The table lists the calculated band gap and effective electron mass of 13 crystals that contain potassium, obtained at the PBEsol level with SIESTA 5.4.2. All crystal structures had been relaxed beforehand using PBE. No calculation was needed for the mean atomic mass, which followed from each formula.

| crystal | band gap (eV) | electron mass (mₑ) | mean atomic mass (u) |
|---|---|---|---|
| KLaO2 (R-3m) | 3.777 | 0.831 | 52.5 |
| KYO2 (R-3m) | 3.950 | 0.697 | 40.0 |
| KAsO2 (R-3m) | 0.411 | 0.353 | 36.5 |
| KZr2AlO6 (Amm2) | 3.248 | 0.651 | 34.5 |
| KCa4AsO3 (P-6m2) | 1.286 | 0.363 | 35.8 |
| Cs3K3ZnSe4 (P6_3mc) | 1.641 | 0.258 | 81.6 |
| KLaSn2O6 (Amm2) | 0.841 | 0.166 | 51.1 |
| Cs5KZnSe4 (Cc) | 1.523 | 0.265 | 98.6 |
| Cs3K9Zn2Se8 (Cm) | 1.705 | 0.260 | 68.8 |
| KLiTa2O6 (Cmmm) | 2.011 | 0.391 | 50.4 |
| KZr2BiO6 (Amm2) | 3.200 | 1.008 | 52.7 |
| KBiO2 (R-3m) | 0.828 | 0.336 | 70.0 |
| KScZr2O6 (Amm2) | 3.284 | 1.574 | 36.2 |

Crystals with a larger effective electron mass mostly had a larger band gap as well. Not every pair followed this tendency. KAsO2 had the larger effective electron mass (0.353 mₑ against 0.258 mₑ for Cs3K3ZnSe4), yet its band gap was smaller: 0.411 eV against 1.641 eV. For the 3 crystals that contain zirconium, the average effective electron mass was 1.078 mₑ. The remaining crystals averaged 0.392 mₑ.